## Films that contain lithium, with calculated minimum direct gap and electron affinity

This entry gives minimum direct gap and electron affinity for 6 films that contain lithium. The values come from HSE06 calculations in VASP 6.6.1. The crystal structures come from an earlier relaxation with PBE.

| crystal | crystal structure | film | minimum direct gap (eV) | electron affinity (eV) |
|---|---|---|---|---|
| Li3PSe4(100) | I-42m | 11.9 Å | 2.35 | 3.6 |
| LiCdAs(110) | half-Heusler | 6.7 Å | 1.19 | 3.5 |
| Li2PdH4(101) | I4/mmm | 11.0 Å | 3.16 | 3.4 |
| LiI(10-10) | wurtzite | 11.9 Å | 5.37 | 1.9 |
| LiMgH3(11-20) | R3c | 5.0 Å | 4.15 | 1.9 |
| Li2S(110) | antifluorite | 10.1 Å | 4.44 | 1.7 |

- The largest minimum direct gap is that of LiI(10-10), at 5.37 eV. The smallest minimum direct gap is that of LiCdAs(110), at 1.19 eV.
- The minimum direct gap mostly runs against the electron affinity. A larger electron affinity tends to mean a smaller minimum direct gap.
- An example that breaks the trend is Li3PSe4(100), whose electron affinity of 3.6 eV is larger than the 3.5 eV of LiCdAs(110), but whose minimum direct gap of 2.35 eV is larger than the 1.19 eV of LiCdAs(110).